Computed shear modulus, maximum zone-centre phonon frequency without LO shift and formation energy for crystals of space group Cm

The table below collects the shear modulus, maximum zone-centre phonon frequency without LO shift and formation energy for 11 crystals of space group Cm, computed with MACE-MPA-0 in MACE.

<table>
<tr><th>crystal</th><th>shear modulus (GPa)</th><th>max. phonon at Γ, no LO shift (cm⁻¹)</th><th>formation energy (eV/atom)</th></tr>
<tr><td>HfFe5Ge2Sn2</td><td>38.64</td><td>206</td><td>−0.051</td></tr>
<tr><td>Co5NiPd</td><td>96.57</td><td>238</td><td>0.053</td></tr>
<tr><td>In5Sb2As2P</td><td>19.05</td><td>293</td><td>−0.175</td></tr>
<tr><td>MgZn2CdS4</td><td>23.26</td><td>329</td><td>−0.909</td></tr>
<tr><td>Ni4SiGe3</td><td>60.70</td><td>342</td><td>−0.313</td></tr>
<tr><td>In6AsP5</td><td>17.82</td><td>406</td><td>−0.118</td></tr>
<tr><td>Ta2Nb4C3</td><td>98.52</td><td>593</td><td>−0.565</td></tr>
<tr><td>ScAlIn2O6</td><td>45.97</td><td>689</td><td>−2.470</td></tr>
<tr><td>MgGeO3</td><td>51.62</td><td>765</td><td>−2.095</td></tr>
<tr><td>Sc2NbSbO8</td><td>53.30</td><td>835</td><td>−2.812</td></tr>
<tr><td>NbGa2SbO8</td><td>55.45</td><td>882</td><td>−2.043</td></tr>
</table>

Of all the crystals here, NbGa2SbO8 gives the highest maximum zone-centre phonon frequency without LO shift, 882 cm⁻¹, and HfFe5Ge2Sn2 the lowest maximum zone-centre phonon frequency without LO shift, 206 cm⁻¹. There's a trend here: go to a higher maximum zone-centre phonon frequency without LO shift and the formation energy tends to be lower.

One exception is In6AsP5 against MgZn2CdS4: In6AsP5 has the higher maximum zone-centre phonon frequency without LO shift (406 cm⁻¹ against 329 cm⁻¹), yet its formation energy is higher, −0.118 eV/atom against −0.909 eV/atom. On average, the 4 crystals that contain oxygen come to a maximum zone-centre phonon frequency without LO shift of 793 cm⁻¹, while the remaining crystals average 344 cm⁻¹.